**Crystals that contain barium: formation energy, maximum atomic spin moment and band gap on the k-point mesh**

I ran 16 crystals that contain barium through VASP 6.6.1 at the PBE+U level. The table gives their formation energy, maximum atomic spin moment and band gap on the k-point mesh. A gap below 0.1 eV counts as zero. The mean atomic mass only depends on the formula. It isn't one of the calculated values.

```
crystal	structure	formation energy (eV/atom)	max. spin moment of an atom (μB)	mean atomic mass (u)	gap on the k-point mesh (eV)
BaLiFeF6	P-31c	-3.35	4.42	34.9	4.10
Ba4Fe3F14	P-62m	-3.51	3.77	46.8	3.71
BaScCoF7	C2/c	-3.66	2.78	37.4	3.35
K2BaV4O12	I-4	-2.54	0.00	32.2	3.30
BaEu4Cl10	I4/mmm	-2.90	6.74	73.3	3.24
BaFePO5	C2	-2.68	4.16	38.0	2.43
BaCo2B2O6	I4/mcm	-2.38	2.71	33.9	2.10
Ba2CrWO6	I4/mmm	-2.74	3.67	60.6	1.14
Ba4EuHf4S13	I4/mmm	-2.13	6.74	83.3	0.61
BaMn2O4	Cmcm	-2.27	3.96	44.5	0.00
Ba3CoRhO6	C2/c	-2.30	2.63	60.9	0.00
Ba3Ni2O5F2	I4/mmm	-2.48	1.56	53.9	0.00
BaEu2Zr2Te7	Cccm	-1.38	6.75	126.4	0.00
Ba2VOsO6	P-3m1	-2.55	1.72	61.2	0.00
Ba3CoIr2O9	P6_3/mmc	-2.08	2.83	66.6	0.00
BaLaMnO4	Aem2	-2.99	3.98	56.5	0.00
```

If you sort by band gap on the k-point mesh, the formation energy mostly drops as you go. A larger band gap on the k-point mesh tends to mean a lower formation energy. BaCo2B2O6 and BaLaMnO4 go against this. BaCo2B2O6 has the larger band gap on the k-point mesh of the two (2.10 eV against 0.00 eV), but its formation energy is higher: -2.38 eV/atom against -2.99 eV/atom. Ba4EuHf4S13 does not follow the tendency either, compared with Ba3Ni2O5F2. Its band gap on the k-point mesh is larger, at 0.61 eV against 0.00 eV. Its formation energy is higher, though, at -2.13 eV/atom against -2.48 eV/atom. Compare BaScCoF7 and K2BaV4O12. Their band gaps on the k-point mesh are close, 3.35 eV and 3.30 eV. Their formation energies, -3.66 eV/atom and -2.54 eV/atom, are clearly apart.